Calculated maximum zone-centre phonon frequency without LO shift and mean nearest-neighbour distance of crystals that contain niobium

For 10 crystals that contain niobium, we collect here the maximum zone-centre phonon frequency without LO shift and mean nearest-neighbour distance as obtained from PET-MAD-S 1.6 calculations carried out in UPET.

| crystal | max. phonon at Γ, no LO shift (cm⁻¹) | mean nearest-neighbour distance (Å) |
|---|---|---|
| NbW (CsCl type) | 186.95 | 2.81 |
| Ba4ScNbSe8 (C2/m) | 290.24 | 2.77 |
| NbSi2 (I4/mmm) | 338.71 | 2.66 |
| HfNb3Si8 (C222) | 398.46 | 2.57 |
| NbVSi2 (Immm) | 391.19 | 2.51 |
| TaNbCN (Imm2) | 675.19 | 2.24 |
| TaNbC2 (Cm) | 611.52 | 2.22 |
| Zr2TiNbN4 (Cmmm) | 556.45 | 2.21 |
| HfTiNbN3 (P3m1) | 550.89 | 2.17 |
| Ti2NbWO8 (Cm) | 822.51 | 1.86 |

A higher maximum zone-centre phonon frequency without LO shift generally goes along with a smaller mean nearest-neighbour distance in this set. Not every pair follows this pattern. Although TaNbCN has a higher maximum zone-centre phonon frequency without LO shift than HfTiNbN3, 675.19 cm⁻¹ versus 550.89 cm⁻¹, its mean nearest-neighbour distance of 2.24 Å is larger than that of HfTiNbN3, which is 2.17 Å.